### Comparing elastic constant C13 and transverse speed of sound across crystals that contain cadmium

The table below lists the elastic constant C13 and transverse speed of sound of 9 crystals that contain cadmium, all calculated with MACE-MPA-0 in MACE.

| crystal | C13 (GPa) | transverse speed of sound (km/s) |
|---|---|---|
| CdGeN2 (R3m) | 97 | 2.5 |
| MgScGa3CdO8 (R3m) | 94 | 3.4 |
| CdBi2O6 (P4_2/mnm) | 84 | 2.4 |
| BeCdPb2As4 (I-42m) | 46 | 1.6 |
| GaCd2AgS4 (I-42m) | 46 | 1.9 |
| ZnCdSe2 (I-42d) | 40 | 1.9 |
| BeCd4Se5 (I-4) | 39 | 1.8 |
| Na2CdSnO4 (P-6m2) | 31 | 2.2 |
| Zn4CdHg3Se8 (R3m) | 30 | 1.6 |

Crystals with a higher elastic constant C13 mostly also have a higher transverse speed of sound. One case that goes against this is BeCdPb2As4 compared with Na2CdSnO4. With an elastic constant C13 of 46 GPa against 31 GPa, BeCdPb2As4 has the higher elastic constant C13, but its transverse speed of sound of 1.6 km/s is lower than the 2.2 km/s of Na2CdSnO4.